# Table of maximum shift of a host atom and defect formation energy for carbon vacancies in crystals that contain carbon

For 9 carbon vacancies in crystals that contain carbon, the maximum shift of a host atom and defect formation energy were calculated with PET-MAD-S 1.6 using UPET, and the results are collected below.

| crystal | crystal structure | defect | max. shift of a host atom (Å) | defect formation energy (eV) |
|---|---|---|---|---|
| Hf2TaC3 | Immm | C vacancy (site 2 of 2), cell of 29 atoms | 0.18 | 1.43 |
| ZrC | rock salt | C vacancy, cell of 31 atoms | 0.11 | 1.00 |
| Zr2Al4C5 | R-3m | C vacancy (next to 5 Al), cell of 32 atoms | 0.40 | 0.72 |
| ZrHfC2 | Pmmn | C vacancy (next to 4 Hf and 2 Zr), cell of 31 atoms | 0.12 | 1.23 |
| TaNbC | C2/m | C vacancy, +1.5% biaxial strain in the (11-20) plane, cell of 23 atoms | 0.05 | 2.95 |
| Si2Ge3C | Imm2 | C vacancy, cell of 29 atoms | 0.30 | 0.05 |
| NbVC | P3m1 | C vacancy, cell of 26 atoms | 0.15 | 2.49 |
| ZrHf7C4N4 | Fmm2 | C vacancy (site 1 of 2), cell of 31 atoms | 0.07 | 2.33 |
| SnGeSiC | P6_3mc | C vacancy, cell of 31 atoms | 0.48 | 0.42 |

The C vacancy in SnGeSiC has the largest maximum shift of a host atom (0.48 Å) and the C vacancy in TaNbC the smallest maximum shift of a host atom (0.05 Å). A higher defect formation energy mostly goes with a smaller maximum shift of a host atom, though not in every case. Compared with the C vacancy in ZrC, the C vacancy in Hf2TaC3 has a higher defect formation energy (1.43 eV versus 1.00 eV) and yet a larger maximum shift of a host atom (0.18 Å versus 0.11 Å).

Defect energies are for neutral defects, with atoms exchanged with the pure elements.